**Calculated lattice parameters a for crystals of the CdI2 type**

The table below gives the lattice parameters a of 11 crystals of the CdI2 type, calculated with PBEsol in the unnamed plane-wave code. The mean atomic mass comes from the formula of each crystal rather than from the calculations.

```
crystal  a (Å)  mean atomic mass (u)
SiO2     2.670                    20
HfO2     3.208                    70
TiS2     3.298                    37
HfS2     3.547                    81
TiTe2    3.618                   101
ZrSe2    3.662                    83
ReTe2    3.678                   147
PtSe2    3.739                   118
MgBr2    3.767                    61
SnSe2    3.794                    92
PbI2     4.439                   154
```

Crystals with a higher mean atomic mass tend to have a larger lattice parameter a as well. The trend does not hold for TiTe2 and MgBr2. Although TiTe2 has a higher mean atomic mass (101 u versus 61 u), its lattice parameter a is smaller, at 3.618 Å compared with 3.767 Å. ReTe2 and SnSe2 also run against the tendency: ReTe2 has the higher mean atomic mass (147 u against 92 u), yet its lattice parameter a is smaller (3.678 Å against 3.794 Å). The lattice parameter a ranges from 2.670 Å for SiO2 to 4.439 Å for PbI2.